This page collects 13 point defects in crystals that contain lithium together with their maximum atomic spin moment and gap between filled and empty levels, which we calculated with LAK using VASP. Before these calculations, all structures were relaxed with PBE.

| crystal | crystal structure | defect | max. spin moment of an atom (μB) | gap between filled and empty levels (eV) |
|---|---|---|---|---|
| Li16Nb2N8O | R-3 | N vacancy (site 1 of 2), cell of 26 atoms | 0.417 | 0.000 |
| LiCl | wurtzite | Te-doped, cell of 48 atoms | 0.445 | 0.000 |
| NaLi7O4 | P-43m | Cd-doped, cell of 48 atoms | 0.194 | 0.684 |
| NaLi2PS4 | I-4 | As-doped, cell of 32 atoms | 0.376 | 1.217 |
| Li3PO4 | Pmn2_1 | Si-doped, cell of 32 atoms | 0.222 | 0.127 |
| LiH2N | Fddd | 12.5% Si | 0.258 | 1.689 |
| LiBiO3 | R-3c | 16.7% N | 0.752 | 0.577 |
| LiPbIO | C2/m | I interstitial, cell of 25 atoms | 0.300 | 0.785 |
| LiTaNbAgO6 | C2 | Nb interstitial, cell of 31 atoms | 0.646 | 0.604 |
| LiInSnO4 | Pmc2_1 | In vacancy, cell of 27 atoms | 0.544 | 0.000 |
| Li6MoGeO8 | P2 | 12.5% F | 0.843 | 1.202 |
| Li2TaNbO6 | R3 | Hg-doped, cell of 40 atoms | 0.228 | 0.000 |
| NaLi3H4 | Pm-3m | Hg-doped, cell of 64 atoms | 0.346 | 0.627 |

If we separate out the 3 crystals that contain niobium, their mean gap between filled and empty levels is 0.201 eV, against 0.691 eV for the remainder of the table. No clear trend links the maximum atomic spin moment to the gap between filled and empty levels in the data shown here.